Crystals of four elements and their calculated formation energy, mean nearest-neighbour distance and band gap

Each of the 14 crystals of four elements in the table was calculated with PBEsol+D3 in SIESTA, and the rows give the resulting formation energy, mean nearest-neighbour distance and band gap.

| crystal | formation energy (eV/atom) | mean nearest-neighbour distance (Å) | band gap (eV) |
|---|---|---|---|
| GaAg2BSe4 (I-4) | −0.244 | 2.251 | 1.078 |
| Na3AgC2O6 (P-6m2) | −1.566 | 1.682 | 1.555 |
| Li2Ag2I2O (I4/mmm) | −0.991 | 2.287 | 0.873 |
| Ga6Sb2AsP3 (P1) | −0.262 | 2.409 | 0.542 |
| CdAu2SnS4 (I-42m) | −0.249 | 2.461 | 0.000 |
| Al2Ga3InN6 (P31m) | −0.999 | 1.929 | 2.178 |
| NaAgCO3 (P6_3/mmc) | −1.278 | 1.682 | 0.911 |
| In4As2PN (Pm) | −0.109 | 2.384 | 0.000 |
| ZnCdSn2O6 (R3) | −1.597 | 2.066 | 0.745 |
| LaB2ClO4 (P-1) | −2.951 | 1.663 | 4.607 |
| K2BiSbO6 (R3) | −1.442 | 2.169 | 1.454 |
| AlGa2In3N6 (Cm) | −0.554 | 1.968 | 0.514 |
| MgZn2CdO4 (P1) | −1.765 | 1.973 | 0.819 |
| AlGaIn2Sb4 (Pmm2) | −0.084 | 2.705 | 0.179 |

The formation energy and the mean nearest-neighbour distance move mostly in the same direction: a higher formation energy usually goes with a larger mean nearest-neighbour distance. The formation energy of NaAgCO3 is higher than that of MgZn2CdO4, −1.278 eV/atom compared with −1.765 eV/atom, and still its mean nearest-neighbour distance is smaller: 1.682 Å for NaAgCO3, 1.973 Å for MgZn2CdO4. The largest mean nearest-neighbour distance in this set belongs to AlGaIn2Sb4 (2.705 Å) and the smallest to LaB2ClO4 (1.663 Å).